I computed density and volume per atom for 9 crystals that contain antimony with PBE+D3(BJ), using GPAW. The results are in the table.

\begin{tabular}{lrrr}
\hline
crystal & structure & density (g/cm³) & volume per atom (Å³) \\
\hline
AlIn3Sb2P2 & Amm2 & 5.0 & 28.3 \\
GaInSbAs & Pmm2 & 5.5 & 28.6 \\
SbTeI & P2\_1/c & 5.8 & 36.2 \\
AgSbPCl & Amm2 & 5.8 & 21.3 \\
Cu2SbBr & P3m1 & 5.8 & 23.4 \\
CuSbSe2 & P4mm & 6.3 & 22.6 \\
In2SbAsTe5Se & Pm & 6.7 & 28.5 \\
Bi3SbTe4Se2 & Cm & 7.6 & 31.0 \\
TaSbI & P3m1 & 9.2 & 25.7 \\
\hline
\end{tabular}

The density ranges from 5.0 g/cm³ for AlIn3Sb2P2 to 9.2 g/cm³ for TaSbI. Sorting by volume per atom gives no clear order in the density. The relation used: density equals mean atomic mass (u) divided by volume per atom (Å³), times 1.6605 for g/cm³. AlIn3Sb2P2 and In2SbAsTe5Se have nearly the same volume per atom, 28.3 Å³ and 28.5 Å³, but clearly different densities: 5.0 g/cm³ and 6.7 g/cm³.